Calculations with r2SCAN in GPAW supplied the density and mean nearest-neighbour distance shown here for 15 crystals of space group P2. Mean atomic mass is not a calculated result but follows from the chemical formula.

```
crystal      mean atomic mass (u)  density (g/cm³)  mean nearest-neighbour distance (Å)
TiSiGeO6                     27.2             2.70                                 1.68
HfSiGeO6                     41.7             3.82                                 1.70
Si10GeSn5                    59.2             4.02                                 2.46
ZrTiV4Si12                   37.8             4.64                                 2.50
ZrVSi4                       42.4             4.81                                 2.54
ZrWSn2Se4S4                  79.7             5.26                                 2.52
Ge3SnO8                      38.7             6.57                                 1.88
Hf2TiGeO8                    50.5             6.72                                 1.93
ZrTaSi4                      64.1             6.89                                 2.61
GeSn3Pb4                    157.2             7.14                                 2.80
MgCdW2O8                     52.7             7.44                                 1.88
ZrTiTa4Si12                  66.7             7.52                                 2.57
LaLuTaNbO8                   59.6             7.71                                 1.98
Hf3SnO8                      65.2             8.90                                 2.04
AuPdSn6Bi2                  143.4             9.20                                 2.85
```

At 2.85 Å, the mean nearest-neighbour distance of AuPdSn6Bi2 is the largest listed. TiSiGeO6 sits at the other end with 1.68 Å. In general, a larger mean nearest-neighbour distance goes with a higher mean atomic mass in this table. ZrTiV4Si12 and MgCdW2O8 run against this tendency: ZrTiV4Si12 has the larger mean nearest-neighbour distance of the two (2.50 Å against 1.88 Å), yet its mean atomic mass is lower (37.8 u against 52.7 u).